Calculations with PBEsol, carried out in GPAW 26.7.0, yielded the ionisation energy, mean nearest-neighbour distance and surface energy of the 15 films with (100) faces shown in the table.

\begin{tabular}{lrrrrr}
\hline
crystal & crystal structure & film & ionisation energy (eV) & mean nearest-neighbour distance (Å) & surface energy (J/m²) \\
\hline
PbBr2(100) & rutile & 7.0 Å & 6.537 & 2.835 & 0.12 \\
CsAuBr3(100) & I4/mmm & 11.5 Å & 6.146 & 2.726 & 0.14 \\
ZnCd2Te3(100) & I-4m2 & 6.7 Å & 5.186 & 2.686 & 0.31 \\
NaBiS2(100) & Fdd2 & 9.9 Å & 4.778 & 2.683 & 0.57 \\
CdPbSe2(100) & Pmn2\_1 & 8.1 Å & 5.212 & 2.647 & 0.29 \\
Cd2TeSe(100) & Pmn2\_1 & 8.9 Å & 5.480 & 2.635 & 0.28 \\
GaIn2SbAs2(100) & Imm2 & 6.5 Å & 4.888 & 2.556 & 0.58 \\
Al3BiAs2(100) & I-4m2 & 10.4 Å & 4.598 & 2.500 & 0.63 \\
AlGa2SbAs2(100) & Pmn2\_1 & 6.2 Å & 4.991 & 2.487 & 0.70 \\
Al2In3As5(100) & Imm2 & 4.2 Å & 5.353 & 2.483 & 0.54 \\
Ga2InAs3(100) & Imm2 & 10.2 Å & 4.921 & 2.481 & 0.62 \\
Cd2SeS(100) & Pmn2\_1 & 4.2 Å & 5.829 & 2.476 & 0.32 \\
Si2GeC(100) & Pmn2\_1 & 8.1 Å & 4.874 & 1.999 & 0.83 \\
Si5Ge2C3(100) & C2 & 7.6 Å & 4.396 & 1.970 & 1.66 \\
ZnGeN2(100) & Pna2\_1 & 8.2 Å & 5.591 & 1.845 & 1.77 \\
\hline
\end{tabular}

Among the crystals listed, PbBr2(100) has the largest mean nearest-neighbour distance, at 2.835 Å, and ZnGeN2(100) the smallest, at 1.845 Å. A general tendency is observed for the mean nearest-neighbour distance to fall as the surface energy rises. One departure is seen for Al3BiAs2(100), whose surface energy of 0.63 J/m² is higher than the 0.32 J/m² of Cd2SeS(100), while its mean nearest-neighbour distance of 2.500 Å is larger than the 2.476 Å of Cd2SeS(100).